Table of elastic constant C11, shear modulus and elastic constant C12 for crystals that contain sulfur

For 13 crystals that contain sulfur, the table gives the elastic constant C11, shear modulus and elastic constant C12 as calculated with MACE-MPA-0 in MACE. The mean atomic mass is not a calculated result but follows from the formula.

| crystal | C11 (GPa) | shear modulus (GPa) | C12 (GPa) | mean atomic mass (u) |
|---|---|---|---|---|
| Li2Pd3SN8 (R-3m) | 133 | 30 | 81 | 34 |
| Li2GaInS4 (I-4) | 59 | 22 | 27 | 41 |
| LiInS2 (R3m) | 82 | 10 | 52 | 46 |
| Mg4CdTeS4 (R3m) | 68 | 15 | 38 | 47 |
| La2Ti2SO5 (P4/mmm) | 290 | 38 | 141 | 49 |
| MnMoCS (P-6m2) | 198 | 38 | 78 | 49 |
| Zn3TeSeS (P3m1) | 85 | 22 | 35 | 72 |
| MgSnPbS3 (P3m1) | 80 | 25 | 37 | 74 |
| Fe3Bi3S8 (R-3m) | 76 | 25 | 27 | 75 |
| GdSeS (P4/nmm) | 136 | 36 | 68 | 89 |
| Lu2HgS4 (spinel) | 78 | 21 | 51 | 97 |
| In2TeS (R-3m) | 57 | 16 | 25 | 97 |
| Ba4Se3S (Pm-3m) | 87 | 24 | 20 | 102 |

Where the elastic constant C11 is higher, the shear modulus is usually higher too. LiInS2 and Li2GaInS4 are an exception. With 82 GPa against 59 GPa, LiInS2 has the higher elastic constant C11, yet its shear modulus of 10 GPa is lower than the 22 GPa of Li2GaInS4. The shear modulus averages 16 GPa among the 3 crystals that contain indium and 27 GPa among the rest.